Ionisation energy and band gap for a set of films that contain oxygen

The table covers 11 films that contain oxygen. Each row gives ionisation energy and band gap as calculated with PBE+D3, using CP2K. Before these calculations, PBE serves to relax the crystal structures.

| crystal | crystal structure | film | ionisation energy (eV) | band gap (eV) |
|---|---|---|---|---|
| SnCO4(100) | I-4 | 9.7 Å | 8.4 | 2.0 |
| GeO2(100) | Pbcn | 6.6 Å | 8.4 | 1.8 |
| SiGeO4(001) | P2_1 | 21.4 Å | 8.2 | 2.6 |
| SnO2(100) | I4/m | 10.8 Å | 7.6 | 0.6 |
| Ag2O3(010) | Fdd2 | 9.7 Å | 6.9 | 0.2 |
| AlInO3(11-20) | R3c | 7.8 Å | 6.7 | 1.7 |
| SrSnO3(001) | Pnma | 5.8 Å | 5.3 | 1.9 |
| MgSnO2(100) | P4/nmm | 9.3 Å | 4.9 | 1.1 |
| LaLuO3(11-20) | P3m1 | 5.6 Å | 4.0 | 2.6 |
| NaLaO2(110) | I4_1/amd | 10.2 Å | 3.4 | 1.8 |
| RbLaO2(11-20) | R-3m | 7.5 Å | 3.2 | 2.1 |

Sorting by band gap does not bring the ionisation energy into any clear order in this set. The mean band gap is 2.2 eV among the crystals that contain lanthanum (there are 3) and 1.5 eV among the others.